Calculations with rev-vdW-DF2 in CP2K 2026.2 gave the volume per atom and shear modulus listed here. The table holds 13 crystals that contain tungsten.

\begin{tabular}{lrrr}
\hline
crystal & structure & volume per atom (Å³) & shear modulus (GPa) \\
\hline
WMo3Te8 & Imm2 & 26.52 & 28 \\
WSnS4 & P2/m & 21.42 & 28 \\
WSe2 & CdI2 type & 20.96 & 26 \\
TaWSe2S2 & P-6m2 & 20.13 & 33 \\
WSeS & P-3m1 & 19.52 & 39 \\
NbWMo2S8 & Pmm2 & 18.37 & 40 \\
WMoS4 & P-6m2 & 17.89 & 42 \\
TaW & Cmmm & 16.78 & 81 \\
WO3 & P4/nmm & 13.91 & 97 \\
WO3 & ReO3 type & 13.73 & 131 \\
WC & wurtzite & 12.50 & 65 \\
WO2 & rutile & 11.04 & 151 \\
WO2 & fluorite & 9.84 & 58 \\
\hline
\end{tabular}

The highest shear modulus in the table belongs to WO2 (rutile). The lowest belongs to WSe2. Crystals with a higher shear modulus mostly have a smaller volume per atom. Compare WO3 (P4/nmm) with WO2 (fluorite). WO3 (P4/nmm) has the higher shear modulus: 97 GPa against 58 GPa. Its volume per atom is larger, though: 13.91 Å³ against 9.84 Å³.